**Computed reflectance at 589 nm, extinction coefficient at 193 nm and extinction coefficient at 589 nm for a set of crystals that contain molybdenum**

This section collects the reflectance at 589 nm, extinction coefficient at 193 nm and extinction coefficient at 589 nm of 6 crystals that contain molybdenum. Every value was obtained from r2SCAN (shifted to the HSE06 gap) calculations carried out in VASP.

| crystal | structure | reflectance at 589 nm (%) | extinction coefficient at 193 nm | extinction coefficient at 589 nm |
|---|---|---|---|---|
| V2MoO8 | Cmm2 | 19.0 | 1.32 | 0.000 |
| Nb2MoO8 | Cmm2 | 16.9 | 1.54 | 0.000 |
| Ta2MoO8 | Cmm2 | 16.7 | 1.20 | 0.000 |
| MoSi2 | P6_222 | 53.3 | 3.79 | 1.397 |
| Mo3Si4Ge2 | C2 | 55.0 | 3.63 | 2.121 |
| Mo3SiGe5 | C2 | 56.2 | 3.59 | 2.862 |

The reflectance at 589 nm and the extinction coefficient at 193 nm broadly rise together. Where the reflectance at 589 nm is higher, the extinction coefficient at 193 nm is usually higher too. The trend does not hold for every pair. For Mo3SiGe5 the reflectance at 589 nm is 56.2 %, higher than the 53.3 % of MoSi2, but the extinction coefficient at 193 nm of Mo3SiGe5 is 3.59, which is lower than the 3.79 found for MoSi2. Among all entries, the highest extinction coefficient at 193 nm is found for MoSi2 and the lowest extinction coefficient at 193 nm for Ta2MoO8, with values of 3.79 and 1.20 respectively.